### Results for sheets that contain indium: layer spacing and band gap

Below are calculated values of layer spacing and band gap for 11 sheets that contain indium. All calculations used r2SCAN+D3(BJ) in the unnamed code.

| crystal | form | layer spacing (Å) | band gap (eV) |
|---|---|---|---|
| AlIn3Se4 | 4 layers | 4.8648 | 1.710 |
| GaInSe2 | 3 layers | 4.9894 | 1.465 |
| InGeTe3 | 2 layers | 7.2111 | 1.147 |
| In2SeS | 3 layers | 8.3334 | 1.389 |
| GaInTeSe | 3 layers | 8.4654 | 1.008 |
| In4TeSeS2 | 3 layers | 8.5856 | 1.260 |
| GaInTe2 | 3 layers | 8.7617 | 0.908 |
| InTe | parallel, Te over Te | 9.7889 | 1.602 |
| InSbTe2Se | 2 layers | 9.9994 | 0.228 |
| ZnIn2S4 | 2 layers | 12.4206 | 0.000 |
| Zn2In2S5 | 2 layers | 15.2880 | 0.000 |

Sorting by layer spacing shows a tendency: a larger layer spacing is usually paired with a smaller band gap. InTe departs from the tendency relative to InGeTe3: a larger layer spacing (9.7889 Å against 7.2111 Å) with a larger band gap (1.602 eV against 1.147 eV).